For this part of the report we calculated the formation energy, density, effective hole mass and mean nearest-neighbour distance of 7 crystals that contain zinc using PBE+D3(BJ) in the unnamed code, and the results are collected in the table.

| crystal | structure | formation energy (eV/atom) | density (g/cm³) | hole mass (mₑ) | mean nearest-neighbour distance (Å) |
|---|---|---|---|---|---|
| ZnCd3Se4 | I-42m | -0.4289 | 6.363 | 0.23 | 2.62 |
| Zn3CdBr2Cl6 | P3m1 | -1.1395 | 4.065 | 0.90 | 2.55 |
| Zn2BrCl3 | P3m1 | -1.1435 | 3.939 | 0.81 | 2.50 |
| Zn3Pb5O8 | P4mm | -1.0758 | 7.734 | 0.74 | 2.20 |
| ZnCdSn2O4 | P4/nmm | -1.1075 | 6.407 | 0.66 | 2.16 |
| ZnSnO2 | Imma | -1.1580 | 5.328 | 0.94 | 2.07 |
| ZnSnO2 | P2_1/m | -1.2185 | 5.959 | 1.38 | 2.05 |

Most of the time, the crystals whose formation energy is higher are the ones whose effective hole mass is smaller. Zn3CdBr2Cl6 and Zn2BrCl3 depart from this pattern. The formation energy is higher for Zn3CdBr2Cl6 (-1.1395 eV/atom) than for Zn2BrCl3 (-1.1435 eV/atom), yet the effective hole mass of Zn3CdBr2Cl6, at 0.90 mₑ, is larger than the 0.81 mₑ found for Zn2BrCl3. ZnSnO2 (P2_1/m) comes out with the largest effective hole mass in the table, 1.38 mₑ, while ZnCd3Se4 has the smallest, 0.23 mₑ.